## Table of crystals of space group P4_2/mnm with band gap and volume per atom

The table lists band gap and volume per atom for 10 crystals of space group P4_2/mnm. I calculated all values with PBE in GPAW.

| crystal | band gap (eV) | volume per atom (Å³) |
|---|---|---|
| MgTa2O6 | 2.86 | 11.740 |
| ZnS | 2.16 | 21.231 |
| ZnSe | 1.30 | 24.793 |
| NiF2 | 1.29 | 11.497 |
| ZnO | 0.75 | 12.915 |
| In3Co | 0.00 | 21.083 |
| ZnBi2O6 | 0.00 | 13.342 |
| Be | 0.00 | 8.114 |
| SeO2 | 0.00 | 12.141 |
| Zn3Co | 0.00 | 15.603 |

There is no obvious link between the volume per atom and the band gap in these data. ZnO 0.75 eV, ZnS 2.16 eV, ZnSe 1.30 eV: one element moves down the periodic table, and the band gap goes up and down.